### Distance to the site's neighbours, substitution energy and change in volume per atom of point defects in crystals that contain sulfur

This table gives calculated distance to the site's neighbours, substitution energy and change in volume per atom for 11 point defects in crystals that contain sulfur. All values come from PBEsol calculations that we run in Quantum ESPRESSO.

| crystal | crystal structure | defect | mean distance to neighbours (Å) | substitution energy (eV) | change in volume (%) |
|---|---|---|---|---|---|
| Zn3Hg3Se2S4 | P3m1 | P-doped, cell of 36 atoms | 2.42 | 0.90 | −1.21 |
| Zr2CS | P6_3/mmc | Se-doped, cell of 32 atoms | 2.70 | 0.81 | 0.83 |
| CdHgS2 | R3m | Al-doped, cell of 28 atoms | 2.29 | −0.67 | −0.61 |
| Zn6SeS5 | P3m1 | Br-doped, cell of 48 atoms | 2.63 | 1.87 | 1.68 |
| TlS | I4/mcm | Cd-doped, cell of 32 atoms | 2.57 | −0.38 | −2.57 |
| Cu2ZnSnS4 | I-42m | Cd-doped, cell of 32 atoms | 2.50 | 0.47 | 1.61 |
| Pb2SeS | P4/mmm | Sb-doped, +0.75% biaxial strain in the (001) plane, cell of 32 atoms | 3.06 | 1.82 | 0.15 |
| Zr3HfSi4S4 | I4mm | Se-doped, cell of 24 atoms | 2.72 | 0.62 | 1.07 |
| HfSiS | P4/nmm | Ti-doped, −1% biaxial strain in the (001) plane, cell of 24 atoms | 2.65 | 0.53 | −0.65 |
| Be5SO4 | R3m | As-doped, cell of 40 atoms | 2.08 | 2.68 | 0.27 |
| ScBS3 | I-4m2 | Be-doped, cell of 25 atoms | 2.20 | −1.64 | 1.78 |

Of all the crystals here, Be-doped ScBS3 shows the largest change in volume per atom, at 1.78 %, while Cd-doped TlS shows the smallest change in volume per atom, at −2.57 %. For this set of crystals, knowing the distance to the site's neighbours tells us little about the change in volume per atom. The distance to the site's neighbours is almost the same for Br-doped Zn6SeS5 (2.63 Å) and Ti-doped HfSiS (2.65 Å). Their changes in volume per atom, 1.68 % and −0.65 %, are clearly different. Each defect is neutral, and its energy refers to exchange of atoms with the pure elements.